Surface energy and mean nearest-neighbour distance for films that contain cobalt

The table below covers 15 films that contain cobalt. For each one it gives the surface energy and mean nearest-neighbour distance as I computed them with PET-OMat-S in UPET.

| crystal | crystal structure | film | surface energy (J/m²) | mean nearest-neighbour distance (Å) |
|---|---|---|---|---|
| CoNiB2(001) | P2_1/m | 5.3 Å | 2.084 | 1.90 |
| CoNiSi3Ge(11-20) | R3m | 3.9 Å | 1.280 | 2.31 |
| CoSbS(001) | P2_13 | 11.7 Å | 0.784 | 2.32 |
| ZrHfCo4Si4(010) | C2/m | 7.5 Å | 2.432 | 2.34 |
| AlFeCo2(110) | Heusler | 4.0 Å | 2.228 | 2.38 |
| Al2CoCu(100) | Pmn2_1 | 4.1 Å | 1.366 | 2.43 |
| Fe3Co(100) | Pmma | 7.9 Å | 2.456 | 2.43 |
| FeCoNi2(110) | P4mm | 5.2 Å | 2.472 | 2.44 |
| AlCo2Pt(100) | I4/mmm | 3.6 Å | 1.997 | 2.44 |
| CoNi6(100) | C2/m | 14.9 Å | 2.331 | 2.44 |
| Co2Ag(110) | I4/mmm | 7.5 Å | 1.514 | 2.44 |
| Al2Co(001) | I4/mmm | 8.3 Å | 1.298 | 2.51 |
| Al2CoRu(110) | Heusler | 6.2 Å | 2.145 | 2.51 |
| CoCuSn2(10-10) | P-3m1 | 10.3 Å | 0.929 | 2.55 |
| CoNiPdPt(110) | P4mm | 5.6 Å | 1.996 | 2.59 |

CoNiPdPt(110) has the largest mean nearest-neighbour distance in the table at 2.59 Å, and CoNiB2(001) has the smallest mean nearest-neighbour distance at 1.90 Å. As far as I can tell, the surface energy doesn't follow the mean nearest-neighbour distance here, in either direction. I find almost equal mean nearest-neighbour distance values for Al2CoCu(100) and FeCoNi2(110), 2.43 Å and 2.44 Å, but a clear gap in the surface energy, 1.366 J/m² against 2.472 J/m².